**Crystals of space group P-6m2: electron mean free path at 300 K and electron–phonon coupling constant**

For each of 9 crystals of space group P-6m2, the table shows the electron mean free path at 300 K and electron–phonon coupling constant. These are calculated values (PBEsol, the unnamed code).

\begin{tabular}{lrr}
\hline
crystal & electron mean free path at 300 K (nm) & electron–phonon coupling λ \\
\hline
NbCo6Mo & 8.4 & 0.21 \\
IrRu3 & 7.8 & 0.40 \\
TiNbCo6 & 5.6 & 0.27 \\
TiTaCo6 & 5.4 & 0.29 \\
Zr3NbN4 & 5.1 & 0.48 \\
Zr2Mo3N5 & 4.4 & 0.45 \\
HfTi2NbN4 & 4.0 & 0.54 \\
BaAlSi & 3.0 & 0.78 \\
ZrTaC2 & 2.8 & 1.17 \\
\hline
\end{tabular}

Crystals with a larger electron–phonon coupling constant tend to have a shorter electron mean free path at 300 K. IrRu3 and TiNbCo6 are an exception. IrRu3 has a larger electron–phonon coupling constant than TiNbCo6 (0.40 and 0.27), but a longer electron mean free path at 300 K (7.8 nm and 5.6 nm).